Using MACE with MACE-MPA-0, the maximum shift of a host atom and defect formation energy were calculated for 10 point defects in crystals that contain phosphorus, and the results are collected below.

| crystal | crystal structure | defect | max. shift of a host atom (Å) | defect formation energy (eV) |
|---|---|---|---|---|
| AlGa5P2N4 | P3m1 | Al-on-Ga antisite (site 4 of 5), cell of 36 atoms | 0.06 | −1.9 |
| Al2AsP | R3m | P-on-As antisite, cell of 52 atoms | 0.07 | −0.4 |
| Al3In4As2P5 | R3m | P-on-As antisite (next to 1 Al and 3 In), cell of 42 atoms | 0.09 | −0.3 |
| BP | I-4m2 | B vacancy, +1.5% biaxial strain in the (001) plane, cell of 31 atoms | 0.11 | 2.4 |
| Ba3P4 | Fdd2 | H interstitial, cell of 29 atoms | 0.29 | 0.2 |
| Al6P5N | P31m | N-on-P antisite (site 1 of 2), cell of 36 atoms | 0.35 | −0.7 |
| Al4As3P | Cm | As vacancy (site 4 of 4), cell of 31 atoms | 0.42 | 3.4 |
| Ga2SbP | R3m | H interstitial, cell of 29 atoms | 0.79 | 0.7 |
| GaIn3As2P2 | Pm | P interstitial, cell of 33 atoms | 1.12 | 1.2 |
| LaYP2O8 | I-4m2 | P vacancy (site 1 of 2), cell of 35 atoms | 1.58 | 12.0 |

Crystals with a higher defect formation energy tend to have a larger maximum shift of a host atom as well. The P-on-As antisite in Al3In4As2P5 and the N-on-P antisite in Al6P5N run against this tendency. The defect formation energy of the P-on-As antisite in Al3In4As2P5 is higher (−0.3 eV against −0.7 eV), yet its maximum shift of a host atom is smaller (0.09 Å against 0.35 Å). In terms of defect formation energy, the P vacancy in LaYP2O8 (12.0 eV) and the Al-on-Ga antisite in AlGa5P2N4 (−1.9 eV) mark the two ends of the range.

Defect energies are stated for neutral defects, with atoms exchanged with the pure elements.